# Calculated density, Debye temperature and shear modulus of crystals of space group C2

The table below lists the density, Debye temperature and shear modulus of 9 crystals of space group C2, calculated with PET-OMAD-S+D3(BJ) in UPET 0.3.1. Note on the mean atomic mass: it follows from the composition and is not an output of the calculations.

```
crystal	density (g/cm³)	mean atomic mass (u)	elastic Debye temperature (K)	shear modulus (GPa)
In2Cu2SeS3	5.29	66	243	21.00
AlGa3In2Sb2As4	5.46	84	247	26.01
Zn6Te2Se3S	5.57	76	258	26.74
Al3InSb2As2	4.67	74	278	28.77
Zn6TeSe3S2	5.31	68	278	28.49
Si2GeS6	2.91	36	286	15.97
Al3InAs2N2	4.78	47	436	52.57
Al2Ga4P5N	3.90	42	450	48.93
Mg3Zn3Al4N8	4.17	27	611	69.00
```

Mg3Zn3Al4N8 tops the table for shear modulus with 69.00 GPa, while Si2GeS6 comes last with 15.97 GPa. As a rule, though not in every case, the Debye temperature is higher where the shear modulus is higher.

The tendency does not hold for Zn6Te2Se3S and Si2GeS6. The shear modulus is 26.74 GPa for Zn6Te2Se3S and 15.97 GPa for Si2GeS6, while the Debye temperature is 258 K and 286 K respectively, so the Debye temperature of Zn6Te2Se3S is lower. Averaged over the 3 crystals that contain nitrogen, the shear modulus is 56.83 GPa. The remaining crystals average 24.50 GPa.